We consider here 10 crystals of two elements, whose mean nearest-neighbour distance and minimum direct gap were computed with MS2 in GPAW and are listed in the table that follows. It should be borne in mind that the mean atomic mass follows from the formula rather than from the calculations.

| crystal | mean nearest-neighbour distance (Å) | minimum direct gap (eV) | mean atomic mass (u) |
|---|---|---|---|
| TlBr (CsCl type) | 3.42 | 1.930 | 142 |
| SrSe (rock salt) | 3.13 | 3.199 | 83 |
| AgI (rock salt) | 3.03 | 2.888 | 117 |
| AlSb (zinc blende) | 2.67 | 2.294 | 74 |
| GaAs (zinc blende) | 2.46 | 0.849 | 72 |
| AlAs (zinc blende) | 2.46 | 2.727 | 51 |
| BeTe (zinc blende) | 2.43 | 4.103 | 68 |
| AlP (zinc blende) | 2.37 | 4.071 | 29 |
| AlN (zinc blende) | 1.90 | 4.508 | 20 |
| SiC (wurtzite) | 1.89 | 4.392 | 20 |

The minimum direct gap ranges from 0.849 eV for GaAs to 4.508 eV for AlN. Taken as a whole, the table shows the mean nearest-neighbour distance decreasing as the minimum direct gap increases, albeit not in every case. Compare SrSe with GaAs. With 3.199 eV against 0.849 eV, SrSe has a larger minimum direct gap, yet its mean nearest-neighbour distance of 3.13 Å is larger than the 2.46 Å of GaAs.